## Crystals of three elements and their Debye temperature, formation energy and basal-plane Drude plasma energy

For 14 crystals of three elements I have computed the Debye temperature, formation energy and basal-plane Drude plasma energy with PBEsol, using VASP 6.6.1. The results are collected in the table below.

```
crystal   structure  elastic Debye temperature (K)  formation energy (eV/atom)  basal-plane Drude plasma energy (eV)
ZrSiC2       P4/mmm                          738.9                      0.1969                                  5.01
CuAg2Sn       I-4m2                          206.6                      0.0335                                  7.05
WMoC           P3m1                          508.0                     -0.0838                                  6.20
NiRuGe2      P4/mmm                          313.2                     -0.1862                                  5.60
TiAl2Ag       I-4m2                          413.9                     -0.1877                                  4.20
W2Si3Ge        P4mm                          572.1                     -0.3276                                  2.61
Sc3AlCu2     P4/mmm                          404.0                     -0.3356                                  4.06
Ti2CuRu      P4/mmm                          405.6                     -0.3883                                  4.19
HfNbSi2        R-3m                          349.9                     -0.4349                                  4.40
CoNiSi4      P4/mmm                          579.7                     -0.5597                                  5.79
Al2CuPt      P4/mmm                          320.8                     -0.6169                                  7.18
HfTi2C3      I4/mmm                          716.0                     -0.9013                                  2.81
Nb2AsP        P-6m2                          513.1                     -0.9197                                  1.69
Nb3CN2       I4/mmm                          689.6                     -1.0337                                  9.33
```

The highest basal-plane Drude plasma energy in the table belongs to Nb3CN2 and the lowest to Nb2AsP. I have looked for a pattern linking basal-plane Drude plasma energy and Debye temperature in these data and found none that is clear.